The table contains 10 point defects in crystals that contain hafnium. For each crystal it shows the distance to the site's neighbours and maximum gap near the Fermi level, calculated with PBEsol in VASP 6.6.1.

```
crystal        crystal structure                                                               defect  mean distance to neighbours (Å)  max. gap near the Fermi level (eV)
HfTeSe                         –                                    Bi-doped, sheet, cell of 36 atoms                            3.039                                0.26
HfSe2                          –                                    Ti-doped, sheet, cell of 36 atoms                            2.571                                0.26
Zr4HfO10                  I4/mmm                                                                25% Y                            2.298                                3.19
Zr3HfO8                    I-42m                                            Y-doped, cell of 24 atoms                            2.249                                4.10
ZrHfO4                     P-4m2                                           Sc-doped, cell of 24 atoms                            2.097                                4.10
HfTiAl4O10                  Amm2                                                                10% N                            2.080                                2.35
Ba4Zr2HfTiO12               I4mm                                                              4.17% N                            2.078                                2.07
ZrHfGe2O8                    I-4                                           Sb-doped, cell of 24 atoms                            2.008                                2.10
HfSiGe2O8                   Cmmm                                                              6.25% N                            1.987                                1.88
HfO2                    P4_2/nmc  Ti-doped, +0.5% biaxial strain in the (001) plane, cell of 24 atoms                            1.882                                3.49
```

Knowing the maximum gap near the Fermi level of a crystal in this table does not tell us much about its distance to the site's neighbours. Split the table in two groups. The 5 crystals that contain zirconium have a mean maximum gap near the Fermi level of 3.11 eV, and all others have a mean of 1.65 eV.